## Calculated maximum zone-centre phonon frequency without LO shift and shear modulus of crystals of space group R3

Using the unnamed code with PBE, I obtained the maximum zone-centre phonon frequency without LO shift and shear modulus of 9 crystals of space group R3, listed in the table below.

| crystal | max. phonon at Γ, no LO shift (cm⁻¹) | shear modulus (GPa) |
|---|---|---|
| Al3BiO6 | 712 | 86.56 |
| Mg2ZrSiO6 | 690 | 87.34 |
| Mg2HfSiO6 | 689 | 88.27 |
| Sc2AlGaO6 | 645 | 82.51 |
| TaWMoN3 | 540 | 185.46 |
| Al3GaS6 | 385 | 46.04 |
| Mg2ZrTiS6 | 346 | 31.53 |
| Ge3Sn3P8 | 340 | 20.90 |
| K3SI | 209 | 5.08 |

Of the crystals in the table, TaWMoN3 has the highest shear modulus (185.46 GPa) and K3SI the lowest (5.08 GPa). The shear modulus and the maximum zone-centre phonon frequency without LO shift mostly rise together in this table: a higher shear modulus usually goes with a higher maximum zone-centre phonon frequency without LO shift. For TaWMoN3 and Al3BiO6, the trend is reversed: TaWMoN3 has the higher shear modulus of the two (185.46 GPa and 86.56 GPa), but the maximum zone-centre phonon frequency without LO shift of TaWMoN3 (540 cm⁻¹) is lower than that of Al3BiO6 (712 cm⁻¹). The 3 crystals that contain sulfur have a mean shear modulus of 27.55 GPa, compared with 91.84 GPa for the others.